The isotopically pure lattice thermal conductivities at 300 K of crystals that contain indium

Here the calculated isotopically pure lattice thermal conductivities at 300 K are shown for 8 crystals that contain indium. The values come from PET-OMat-S calculations carried out in UPET 0.3.1. The mean atomic mass follows from the formula of each crystal, so it is known before any calculation is run.

| crystal | structure | lattice thermal conductivity at 300 K, single isotopes (W/(m K)) | mean atomic mass (u) |
|---|---|---|---|
| InBi | zinc blende | 5.2 | 161.90 |
| Ga2InAs3 | Imm2 | 15.0 | 79.84 |
| Al2InAs2P | P3m1 | 16.1 | 58.27 |
| Ga2In2AsP3 | Pmm2 | 23.3 | 67.12 |
| Al3GaIn2P6 | P3m1 | 28.5 | 47.18 |
| In2AsP | P3m1 | 30.2 | 83.88 |
| Ga2InP3 | Imm2 | 41.3 | 57.86 |
| Al2In3N5 | I-4m2 | 52.1 | 46.85 |

The isotopically pure lattice thermal conductivity at 300 K mostly runs against the mean atomic mass, so that a higher mean atomic mass tends to come with a lower isotopically pure lattice thermal conductivity at 300 K. Al2InAs2P and In2AsP are one counterexample. The mean atomic mass of In2AsP (83.88 u) is higher than that of Al2InAs2P (58.27 u), but the isotopically pure lattice thermal conductivity at 300 K of In2AsP (30.2 W/(m K)) is higher than that of Al2InAs2P (16.1 W/(m K)). Although Al3GaIn2P6 and Al2In3N5 are close in mean atomic mass (47.18 u and 46.85 u), their isotopically pure lattice thermal conductivity at 300 K is clearly not the same, at 28.5 W/(m K) for Al3GaIn2P6 and 52.1 W/(m K) for Al2In3N5. The highest isotopically pure lattice thermal conductivity at 300 K in the table belongs to Al2In3N5 (52.1 W/(m K)), and the lowest to InBi (5.2 W/(m K)).